**Films that contain nitrogen: electron affinity, minimum direct gap, ionisation energy and mean nearest-neighbour distance**

Below are 14 films that contain nitrogen with their electron affinity, minimum direct gap, ionisation energy and mean nearest-neighbour distance, all calculated with r2SCAN using the unnamed code.

```
crystal         crystal structure    film  electron affinity (eV)  minimum direct gap (eV)  ionisation energy (eV)  mean nearest-neighbour distance (Å)
Li5NCl2(11-20)               R-3m   7.2 Å                     1.5                     2.03                   3.574                                2.091
MgCN2(11-20)             P6_3/mmc   4.9 Å                     1.9                     3.34                   5.114                                1.431
Y2Sc3AlN6(010)               C2/m  14.6 Å                     2.1                     0.81                   2.889                                2.158
YSc2InN4(100)               I-4m2   6.9 Å                     2.6                     1.19                   3.804                                2.230
Si3N4(0001)                P6_3/m   7.3 Å                     3.5                     2.39                   5.943                                1.672
GaInAsN(11-20)                R3m   3.8 Å                     3.6                     2.17                   5.613                                2.038
ScInN2(110)                P4/mmm   4.5 Å                     3.6                     0.85                   3.857                                2.193
AlBN2(010)                 Pmc2_1   5.0 Å                     3.6                     3.32                   6.309                                1.575
GeN2(001)                    Pa-3   7.0 Å                     3.8                     1.92                   5.145                                1.621
Ga2PN(11-20)                 P3m1   7.0 Å                     4.1                     1.39                   5.509                                1.996
InBPN(11-20)                 P3m1  10.1 Å                     4.1                     0.57                   4.714                                1.769
Al2In2PN3(010)                 Cm   8.8 Å                     4.3                     1.22                   5.476                                1.976
In5AsP3N(010)                Imm2   8.2 Å                     4.5                     0.58                   5.099                                2.423
In6PN5(10-10)                P31m  16.4 Å                     4.6                     0.46                   5.067                                2.166
```

- As a tendency, the mean nearest-neighbour distance is smaller where the minimum direct gap is larger.
- Compare Li5NCl2(11-20) and InBPN(11-20): Li5NCl2(11-20) has the larger minimum direct gap (2.03 eV, 0.57 eV), but the larger mean nearest-neighbour distance (2.091 Å, 1.769 Å).
- Compare InBPN(11-20) (minimum direct gap 0.57 eV, mean nearest-neighbour distance 1.769 Å) with In5AsP3N(010) (minimum direct gap 0.58 eV, mean nearest-neighbour distance 2.423 Å): close in minimum direct gap, clearly apart in mean nearest-neighbour distance.